For 9 crystals that contain tin, the elastic constant C13, Young's modulus, maximum zone-centre phonon frequency without LO shift and density were calculated with r2SCAN using the unnamed plane-wave code. The results are given below.

| crystal | structure | C13 (GPa) | Young's modulus (GPa) | max. phonon at Γ, no LO shift (cm⁻¹) | density (g/cm³) |
|---|---|---|---|---|---|
| Sn4S5 | I4/m | 30 | 57.77 | 205 | 4.787 |
| AuPdSnSb | P3m1 | 70 | 79.26 | 179 | 10.368 |
| MnNiSn | P6_3/mmc | 55 | 98.02 | 247 | 8.419 |
| CuSnPF | P4/mmm | 40 | 100.96 | 382 | 5.609 |
| Sn3N4 | P6_3/m | 78 | 104.45 | 777 | 5.874 |
| Sn3N4 | P31c | 89 | 128.62 | 773 | 5.785 |
| Si4Ge5Sn | I-4m2 | 49 | 135.72 | 402 | 4.357 |
| Ni3Cu3Sn2 | P-6m2 | 116 | 152.27 | 246 | 9.504 |
| Zr2SnC | P6_3/mmc | 88 | 220.10 | 551 | 7.193 |

The elastic constant C13 and the Young's modulus generally rise together across the table. AuPdSnSb and CuSnPF run against this tendency: AuPdSnSb has the higher elastic constant C13 (70 GPa against 40 GPa), yet its Young's modulus is lower (79.26 GPa against 100.96 GPa).